### Surface energy and mean nearest-neighbour distance for a set of films with (001) faces

Each row gives one of 14 films with (001) faces. The columns hold the surface energy and mean nearest-neighbour distance, as calculated with SevenNet-0 in SevenNet.

| crystal | crystal structure | film | surface energy (J/m²) | mean nearest-neighbour distance (Å) |
|---|---|---|---|---|
| NaBiF6(001) | Fm-3m | 4.3 Å | 0.1 | 2.07 |
| BaSe(001) | rock salt | 6.7 Å | 0.2 | 3.28 |
| TiO2(001) | P2_1/c | 5.0 Å | 0.5 | 1.83 |
| YSb(001) | rock salt | 6.1 Å | 0.5 | 3.07 |
| GeO2(001) | Pbcn | 4.8 Å | 0.6 | 1.76 |
| Al(001) | fcc | 6.1 Å | 0.7 | 2.82 |
| ZrSiO4(001) | I4_1/a | 5.3 Å | 0.8 | 1.74 |
| ScAlO3(001) | C2/m | 6.4 Å | 0.9 | 1.94 |
| VO2(001) | P4_2/mnm | 5.7 Å | 1.0 | 1.78 |
| HfTiO4(001) | P2/c | 5.1 Å | 1.0 | 1.93 |
| MoSi2(001) | I4/mmm | 15.6 Å | 1.2 | 2.58 |
| NbC(001) | rock salt | 13.3 Å | 1.5 | 2.15 |
| IrO2(001) | rutile | 6.3 Å | 1.5 | 1.90 |
| W2MoSi6(001) | Immm | 9.7 Å | 1.9 | 2.57 |

BaSe(001) has the largest mean nearest-neighbour distance in the table, at 3.28 Å. ZrSiO4(001) has the smallest, at 1.74 Å. These data show no clear trend of surface energy with mean nearest-neighbour distance.